# Maximum gap near the Fermi level and maximum atomic spin moment computed for a set of antimony-doped crystals

Using r2SCAN in VASP, we computed the maximum gap near the Fermi level and maximum atomic spin moment of 9 antimony-doped crystals. The table summarizes these results. We used structures relaxed previously with PBE.

| crystal | crystal structure | defect | max. gap near the Fermi level (eV) | max. spin moment of an atom (μB) |
|---|---|---|---|---|
| MnSe | R-3m | Sb-doped, cell of 28 atoms | 1.2 | 4.36 |
| CaLi3MnN3 | R-3 | Sb-doped, cell of 32 atoms | 0.5 | 2.88 |
| Mg2SeS | P3m1 | Sb-doped, cell of 36 atoms | 1.9 | 0.29 |
| HfGeO4 | I4_1/a | Sb-doped, cell of 24 atoms | 2.2 | 0.26 |
| CdBiS2Br | C2/m | Sb-doped, cell of 30 atoms | 1.0 | 0.25 |
| HfGe2SnO8 | I-4 | Sb-doped, cell of 48 atoms | 2.1 | 0.25 |
| SiO2 | C2 | Sb-doped, cell of 24 atoms | 3.3 | 0.24 |
| ZnSe | wurtzite | Sb-doped, cell of 36 atoms | 1.1 | 0.23 |
| Si2GeN4 | Cc | Sb-doped, cell of 28 atoms | 1.5 | 0.19 |

The maximum gap near the Fermi level spans from 0.5 eV for Sb-doped CaLi3MnN3 to 3.3 eV for Sb-doped SiO2. No systematic dependence of the maximum atomic spin moment on the maximum gap near the Fermi level appears in these data.